**Calculated effective hole mass, effective electron mass and band gap of crystals that contain barium**

For 6 crystals that contain barium, the effective hole mass, effective electron mass and band gap were calculated with VASP at the PBE level. The results are given in the table. The geometries used were obtained from a preceding relaxation with r2SCAN. The mean atomic mass was determined from the formula of each crystal, not from the calculations. Band gaps obtained with PBE usually fall below the measured values. It should be kept in mind that the synthesis of all these crystals is not demonstrated by such calculations, and some are known only on paper.

| crystal | structure | hole mass (mₑ) | electron mass (mₑ) | band gap (eV) | mean atomic mass (u) |
|---|---|---|---|---|---|
| BaSr2Hf3O9 | P-3m1 | 1.244 | 0.5 | 3.73 | 66.1 |
| BaSr2Zr3O9 | P-3m1 | 1.272 | 0.5 | 3.29 | 48.7 |
| Ba3Hf2TiO9 | P-3m1 | 1.231 | 0.7 | 2.63 | 64.1 |
| Ba3HfTi2O9 | P-3m1 | 1.217 | 0.7 | 2.15 | 55.3 |
| BaSr2Ti3O9 | P-3m1 | 1.177 | 0.6 | 1.82 | 40.0 |
| Ba2TiPbO6 | P4/mmm | 1.276 | 0.3 | 0.81 | 62.6 |

A tendency is observed for the effective hole mass to be smaller where the effective electron mass is larger. A departure from this tendency is seen for Ba3Hf2TiO9 and BaSr2Ti3O9. Although the effective electron mass of Ba3Hf2TiO9 (0.7 mₑ) is larger than that of BaSr2Ti3O9 (0.6 mₑ), its effective hole mass is larger, at 1.231 mₑ against 1.177 mₑ.